The values in the table are computed ones: the density and minimum direct gap of 12 crystals of space group Pbam, from r2SCAN runs in VASP.

```
crystal    density (g/cm³)  minimum direct gap (eV)
V2O5                 3.176                     1.58
Nb2O5                3.679                     3.02
Ca5Ga2As6            4.206                     0.38
Ca2GeO4              4.327                     3.54
Nb2Se5               4.556                     0.33
Ta2S5                4.689                     0.83
Ca2SnO4              4.752                     3.47
Ca2PbO4              5.993                     2.15
Ta2O5                6.064                     3.47
Nb2Pd3Te8            6.926                     0.42
PbZrO3               7.997                     3.24
Cd2PbO4              8.694                     0.35
```

We looked for a trend between the minimum direct gap and the density here and found none worth stating. If we split the table into the 3 crystals that contain lead and the rest, the mean density comes out at 7.561 g/cm³ and 4.708 g/cm³ respectively. In V2O5 3.176 g/cm³, Nb2O5 3.679 g/cm³, Ta2O5 6.064 g/cm³ a single element steps down its group while the rest stays the same. The density rises steadily along this series. Among these crystals, V2O5 has the lowest density, 3.176 g/cm³, while Cd2PbO4 has the highest density, 8.694 g/cm³.